Calculated volume per atom and lattice parameter c of 9 crystals of space group P6_3mc that contain carbon. Method LDA, program Quantum ESPRESSO.

| crystal | volume per atom (Å³) | c (Å) |
|---|---|---|
| OsBC | 8.482 | 7.8615 |
| TiC | 11.231 | 8.4761 |
| WC | 11.670 | 8.6059 |
| HfC | 13.741 | 9.1412 |
| HfSiC2 | 12.713 | 10.6474 |
| ZrSiC2 | 12.914 | 10.7519 |
| NbSiC2 | 11.942 | 10.9028 |
| TaSiC2 | 11.939 | 10.9036 |
| SnC | 15.594 | 11.5516 |

Mostly, a crystal with a larger volume per atom also has a larger lattice parameter c. Against the trend, HfC has a larger volume per atom than TaSiC2, 13.741 Å³ against 11.939 Å³, while its lattice parameter c of 9.1412 Å is smaller than the 10.9036 Å of TaSiC2. Of all entries, SnC has the largest lattice parameter c and OsBC the smallest lattice parameter c, with 11.5516 Å and 7.8615 Å. Mean lattice parameter c: 10.8014 Å for the 4 crystals that contain silicon, 9.1273 Å for the rest.